Electron affinity, ionisation energy and net spin moment per atom of single layers

The table lists electron affinity, ionisation energy and net spin moment per atom for 7 single layers, calculated at the PBEsol level with VASP.

\begin{tabular}{lrrr}
\hline
crystal & electron affinity (eV) & ionisation energy (eV) & net moment per atom (μB) \\
\hline
TiCrBr6 & 4.91 & 5.0 & 0.500 \\
Zn3NiBr8 & 5.37 & 6.3 & 0.167 \\
NiHgCl4 & 5.57 & 6.7 & 0.333 \\
NiCl2O8 & 6.37 & 7.8 & 0.182 \\
IrMoSe4 & 4.40 & 4.6 & 0.166 \\
MnGeP2S6 & 4.59 & 5.4 & 0.500 \\
MnCdCl4 & 4.40 & 6.3 & 0.833 \\
\hline
\end{tabular}

Electron affinity and ionisation energy tend to increase together across the table. The trend does not hold for TiCrBr6 and MnCdCl4: with a larger electron affinity (4.91 eV against 4.40 eV), TiCrBr6 has a lower ionisation energy (5.0 eV against 6.3 eV). Crystals that contain chlorine (3 in total) average 6.9 eV in ionisation energy, the others 5.3 eV. The ionisation energy is highest for NiCl2O8, at 7.8 eV, and lowest for IrMoSe4, at 4.6 eV.